## Data set of minimum direct gaps for crystals of space group Cmcm

Here you will find calculated values of the minimum direct gaps for 13 crystals of space group Cmcm. The calculations were done with rev-vdW-DF2 in VASP. The mean atomic mass in the table is not a result of the calculations. It follows directly from the chemical formula.

```
crystal    minimum direct gap (eV)  mean atomic mass (u)
AgBiTeCl2                    1.593                 103.1
InBr                         1.272                  97.4
O                            1.077                  16.0
CuBiSeCl2                    0.722                  84.5
ZrH4                         1.641                  19.1
NaCl                         4.512                  29.2
CuBiTeCl2                    1.250                  94.2
CuC2N3                       2.360                  21.6
YAlBN3                       1.612                  28.1
CuBiSCl2                     0.654                  75.1
Ge3SO6                       2.771                  34.6
TlI                          1.996                 165.6
Si2O3                        0.740                  20.8
```

In this table, the mean atomic mass and the minimum direct gap show no clear relation to each other.